Below are 8 crystals that contain silver. Their Fermi velocity and density of states near the Fermi level were calculated using revPBE as implemented in FLEUR. All structures were relaxed with PBE before these calculations.

| crystal | mean Fermi velocity (×10⁵ m/s) | DOS within 0.2 eV of the Fermi level (states/eV per atom) |
|---|---|---|
| AgAu (R-3m) | 13.2 | 0.29 |
| Ga2AgAu (Heusler) | 11.6 | 0.36 |
| Ga2Ag (R-3m) | 11.2 | 0.33 |
| LiAg (NiAs type) | 10.3 | 0.32 |
| GaNiCuAg (F-43m) | 7.8 | 0.44 |
| ScInAg2 (Heusler) | 6.1 | 0.41 |
| ScAlAg2 (Heusler) | 6.0 | 0.41 |
| CoAg (P-3m1) | 4.8 | 0.59 |

AgAu has the highest Fermi velocity in the table (13.2 ×10⁵ m/s), and CoAg the lowest Fermi velocity (4.8 ×10⁵ m/s). On the whole, the density of states near the Fermi level is lower where the Fermi velocity is higher. The tendency does not hold for Ga2AgAu against LiAg: the Fermi velocity is higher for Ga2AgAu (11.6 ×10⁵ m/s against 10.3 ×10⁵ m/s), whereas its density of states near the Fermi level is higher (0.36 states/eV per atom against 0.32 states/eV per atom).